The mean nearest-neighbour distance, shear modulus and elastic constant C44 of 15 crystals that contain tungsten were calculated with PET-MAD-S 1.6+D3(BJ) in UPET 0.3.1, and the results are collected in the following table.

| crystal | mean nearest-neighbour distance (Å) | shear modulus (GPa) | C44 (GPa) |
|---|---|---|---|
| WSe2 (P6_3/mmc) | 2.529 | 24.11 | 4 |
| WAsBr (P6_3mc) | 2.556 | 22.29 | 6 |
| WMoTe4 (P-6m2) | 2.723 | 20.95 | 7 |
| W2Mo2TeSe7 (P3m1) | 2.544 | 27.03 | 8 |
| WSeS (P-3m1) | 2.450 | 32.67 | 8 |
| WTeSe (P-6m2) | 2.629 | 25.16 | 9 |
| WMoO4 (P-3m1) | 2.033 | 59.22 | 10 |
| WO2 (P6_3/mmc) | 2.042 | 59.63 | 13 |
| WS2 (P6_3/mmc) | 2.408 | 45.98 | 18 |
| Ba3WO6 (R-3) | 2.137 | 25.50 | 20 |
| WMoSe2S2 (P-6m2) | 2.465 | 44.11 | 23 |
| Ga3In3WO12 (R3) | 1.939 | 51.06 | 68 |
| Mg3WO6 (R-3) | 1.939 | 72.63 | 80 |
| Sc3Ga3WO12 (R3) | 1.922 | 74.85 | 88 |
| Al3Ga3WO12 (R3) | 1.882 | 103.68 | 133 |

The elastic constant C44 ranges from 4 GPa for WSe2 up to 133 GPa for Al3Ga3WO12. There is a general tendency for the shear modulus to be higher in crystals whose elastic constant C44 is higher, even if not every pair follows it. Ba3WO6 and WMoO4 go against this tendency. Ba3WO6 has the higher elastic constant C44 (20 GPa against 10 GPa), yet its shear modulus is lower: 25.50 GPa against 59.22 GPa. A second exception appears when WMoSe2S2 is compared with WO2. WMoSe2S2 has the higher elastic constant C44 (23 GPa against 13 GPa), yet its shear modulus of 44.11 GPa is lower than the 59.63 GPa found for WO2.